The table lists the calculated minimum optical phonon frequency, density, mean nearest-neighbour distance and density of states near the Fermi level of 11 crystals of space group P4/mmm. All values were obtained with AM05 in VASP 6.6.1.

\begin{tabular}{lrrrr}
\hline
crystal & min. optical phonon at Γ (cm⁻¹) & density (g/cm³) & mean nearest-neighbour distance (Å) & DOS within 0.2 eV of the Fermi level (states/eV per atom) \\
\hline
ScTa & 36.2 & 9.6 & 2.85 & 1.189 \\
HfTa & 67.2 & 15.3 & 2.90 & 1.337 \\
In2Ir & 90.2 & 11.7 & 2.78 & 0.291 \\
TaNbRu2 & 109.9 & 12.8 & 2.69 & 0.867 \\
TaNb & 120.4 & 12.6 & 2.74 & 1.151 \\
Y2Sc2O & 129.1 & 4.5 & 2.50 & 1.095 \\
TiTaRu2 & 130.8 & 12.2 & 2.66 & 0.771 \\
TiRu2Mo & 134.7 & 10.1 & 2.61 & 0.730 \\
MgIn & 141.1 & 5.1 & 3.14 & 0.393 \\
CuAu & 143.7 & 15.3 & 2.69 & 0.271 \\
NbAlRu2 & 160.4 & 9.3 & 2.64 & 0.308 \\
\hline
\end{tabular}

The highest minimum optical phonon frequency in the table is found for NbAlRu2, at 160.4 cm⁻¹, and the lowest for ScTa, at 36.2 cm⁻¹. Where the minimum optical phonon frequency is higher, the density of states near the Fermi level is mostly lower. Counter to this tendency, the density of states near the Fermi level of TiTaRu2 (0.771 states/eV per atom) is higher than that of In2Ir (0.291 states/eV per atom), even though the minimum optical phonon frequency of TiTaRu2 is higher (130.8 cm⁻¹ vs 90.2 cm⁻¹). Among the crystals in the table, 5 contain tantalum. Their mean minimum optical phonon frequency is 92.9 cm⁻¹, while that of the others is 133.2 cm⁻¹.